Crystals of the Cu3Au type: Fermi velocity and lattice parameter a

Using SIESTA and AM05, I worked out the Fermi velocity and lattice parameter a of 9 crystals of the Cu3Au type. The results are gathered in the table.

```
crystal  mean Fermi velocity (×10⁵ m/s)  a (Å)
Ni3Au                             2.126  3.632
MgAg3                            12.409  4.103
TiPt3                             2.709  3.889
Cu3Pt                             5.881  3.659
InAg3                            12.266  4.169
Cu3Au                             8.853  3.712
NbCo3                             2.541  3.589
ZnAl3                            14.592  3.947
AuPt3                             4.138  3.956
```

Crystals with a higher Fermi velocity mostly turn out to have a larger lattice parameter a as well. The tendency does not hold for Cu3Pt compared with TiPt3. Although the Fermi velocity of Cu3Pt is higher (5.881 ×10⁵ m/s against 2.709 ×10⁵ m/s), its lattice parameter a, 3.659 Å, is smaller than the 3.889 Å of TiPt3. If I sort the table by lattice parameter a, InAg3 comes out on top at 4.169 Å and NbCo3 at the bottom at 3.589 Å.